### Band gaps of crystals that contain calcium

Calculated band gaps for 9 crystals that contain calcium. Method revPBE, program Quantum ESPRESSO 7.5. Crystal structures were relaxed with PBEsol before these calculations. Note on mean atomic mass: derived from the formula only.

```
crystal           structure  mean atomic mass (u)  band gap (eV)
SrCaHf2O6            P4/mmm                    58          3.933
SrCaZr2O6              Amm2                    41          3.652
CaMgTe2                P3m1                    80          2.482
Ca2Ta2O7              Fd-3m                    50          2.451
BaCaGe2O6            P4/mmm                    42          0.227
CaRuO3                 Imma                    38          0.000
CaCoO3     cubic perovskite                    29          0.000
CaMg9FeCo             P-6m2                    31          0.000
CaMg9Co2             P6/mmm                    31          0.000
```

In most rows a higher mean atomic mass goes with a larger band gap. Exception: Ca2Ta2O7 has the higher mean atomic mass (50 u vs 41 u for SrCaZr2O6), but its band gap is smaller (2.451 eV vs 3.652 eV). Crystals that contain cobalt: 3, mean band gap 0.000 eV. All others: mean 2.124 eV.